We ran PBEsol calculations in VASP 6.6.1 on 12 crystals of space group Pm-3m, and the table shows the resulting volume per atom, Poisson's ratio, bulk modulus and Young's modulus.

```
crystal   volume per atom (Å³)  Poisson's ratio  bulk modulus (GPa)  Young's modulus (GPa)
Cs3KBr4                   44.5             0.30                12.9                  15.56
Rb3NaBr4                  37.4             0.29                15.1                  19.37
K4BrCl3                   31.8             0.27                17.6                  23.94
Na3LiH4                   12.5             0.16                26.7                  54.51
NaLi3Br4                  21.6             0.24                26.7                  41.23
Na3LiCl4                  20.8             0.25                27.4                  41.46
Na8Se3O                   22.8             0.29                27.8                  34.80
RbNa3F4                   15.9             0.27                39.1                  55.05
SnPb3Se4                  27.9             0.27                54.7                  75.48
Mg3PbS4                   20.0             0.24                69.7                 106.90
LaY3As4                   25.0             0.24                78.7                 124.52
YTi3N4                    10.6             0.22               248.9                 416.12
```

There is a general tendency for the volume per atom to be larger in crystals whose Poisson's ratio is higher, with some exceptions. The tendency does not hold for RbNa3F4 and LaY3As4. Although the Poisson's ratio of RbNa3F4 is higher (0.27 against 0.24), its volume per atom is smaller than that of LaY3As4 (15.9 Å³ against 25.0 Å³). Taken as a group, the 4 crystals that contain bromine have a mean volume per atom of 33.8 Å³, the others one of 19.4 Å³.